### The elastic constant C33, mean nearest-neighbour distance and elastic constant C11 of crystals that contain tellurium

For this comparison I took 13 crystals that contain tellurium and calculated their elastic constant C33, mean nearest-neighbour distance and elastic constant C11 with PET-OMat-S+D3(BJ), using UPET.

| crystal | structure | C33 (GPa) | mean nearest-neighbour distance (Å) | C11 (GPa) |
|---|---|---|---|---|
| Mg3Zn3Te5S | P3m1 | 82 | 2.606 | 69.76 |
| MgZnCd3Te5 | R3m | 68 | 2.755 | 59.84 |
| MgCd2Te3 | I-4m2 | 45 | 2.800 | 56.95 |
| Cd2TeS | P-4m2 | 58 | 2.633 | 74.15 |
| In8Te3Se3S2 | P3m1 | 40 | 2.706 | 58.05 |
| ZnPbTe2 | P6_3mc | 32 | 2.757 | 52.89 |
| Al4TeSe2S | R3m | 34 | 2.472 | 87.00 |
| In2TeSe | P-6m2 | 37 | 2.752 | 54.11 |
| Al3Ga5Te2Se3S3 | P3m1 | 37 | 2.456 | 88.55 |
| Cd2TeS | P3m1 | 74 | 2.614 | 65.03 |
| In8Te2Se3S3 | P3m1 | 39 | 2.667 | 62.11 |
| Bi3Te2Se | P-3m1 | 49 | 3.031 | 70.94 |
| InTe | P-6m2 | 36 | 2.824 | 49.83 |

As a rule of thumb, the elastic constant C11 and the mean nearest-neighbour distance pull in opposite directions here: where the elastic constant C11 is higher, the mean nearest-neighbour distance tends to be smaller. Bi3Te2Se and In8Te3Se3S2 break the pattern. With 70.94 GPa, Bi3Te2Se has the higher elastic constant C11 (against 58.05 GPa for In8Te3Se3S2), while its mean nearest-neighbour distance of 3.031 Å is larger than the 2.706 Å of In8Te3Se3S2. Al3Ga5Te2Se3S3 has the highest elastic constant C11 here (88.55 GPa), while InTe sits at the other end with 49.83 GPa.